Computed work function and maximum atomic spin moment of selected films that contain manganese

This table reports calculated work function and maximum atomic spin moment for 8 films that contain manganese. The calculations used PBE in GPAW 26.7.0. Before these calculations, all structures were relaxed with PBEsol.

| crystal | crystal structure | film | work function (eV) | max. spin moment of an atom (μB) |
|---|---|---|---|---|
| Mn3CuAs2(100) | – | 7 Å, Cu at the surface | 4.34 | 3.2 |
| MnCuAs(100) | P4/nmm | 3.5 Å | 4.13 | 3.0 |
| MnHgTe2(11-20) | R3m | 6.8 Å | 4.42 | 4.2 |
| MnSi(001) | P2_13 | 8.9 Å | 4.27 | 2.7 |
| MnAu2(001) | I4/mmm | 8.6 Å | 4.67 | 3.9 |
| Mn3Te2Se4(001) | – | 9 Å, Te at the surface | 4.41 | 3.5 |
| Mn2As(100) | – | 7 Å, Mn at the surface | 4.07 | 2.9 |
| Mn2SiGe(100) | P2_1 | 4.6 Å | 4.36 | 2.8 |

Across the table, maximum atomic spin moment and work function tend to increase together: crystals with a larger maximum atomic spin moment mostly have a larger work function. The tendency does not hold for MnCuAs(100) relative to Mn2SiGe(100): with 3.0 μB against 2.8 μB, MnCuAs(100) has the larger maximum atomic spin moment, but its work function of 4.13 eV is smaller than that of Mn2SiGe(100), 4.36 eV. The mean work function is 4.18 eV among the 3 crystals that contain arsenic and 4.43 eV among the remainder.